Below are 12 crystals of three elements with their entropy at 298 K and heat capacity at 300 K. The values come from calculations with PET-OMAD-S, run in UPET.

| crystal | entropy at 298 K (J/(K·mol of atoms)) | isobaric heat capacity at 300 K (J/(K·mol of atoms)) |
|---|---|---|
| HfTi3C4 (Pm-3m) | 15.4 | 18.4 |
| YTaO4 (P2/c) | 19.3 | 19.3 |
| ScHf3N4 (Pm-3m) | 19.6 | 19.4 |
| ZrCo2Si2 (I4/mmm) | 22.7 | 21.5 |
| Mo6SiGe (Pm-3) | 26.4 | 22.9 |
| ScAlRh2 (P4/mmm) | 27.7 | 23.2 |
| IrAsSe (P2_13) | 29.2 | 23.3 |
| Sc4CuRu3 (Im-3m) | 31.6 | 23.7 |
| Na7LiSe4 (P-43m) | 36.5 | 24.9 |
| Y2BiAs (P4/mmm) | 39.9 | 24.8 |
| MgZnTe2 (R3m) | 40.0 | 23.8 |
| BaSr3Te4 (Pm-3m) | 47.6 | 25.3 |

- Of these crystals, BaSr3Te4 has the highest heat capacity at 300 K, at 25.3 J/(K·mol of atoms). HfTi3C4 has the lowest heat capacity at 300 K, at 18.4 J/(K·mol of atoms).
- Crystals with a higher heat capacity at 300 K mostly have a higher entropy at 298 K too.
- This does not hold for Na7LiSe4 and MgZnTe2. Na7LiSe4 has the higher heat capacity at 300 K of the two, 24.9 J/(K·mol of atoms) against 23.8 J/(K·mol of atoms). Its entropy at 298 K of 36.5 J/(K·mol of atoms) is lower than the 40.0 J/(K·mol of atoms) of MgZnTe2.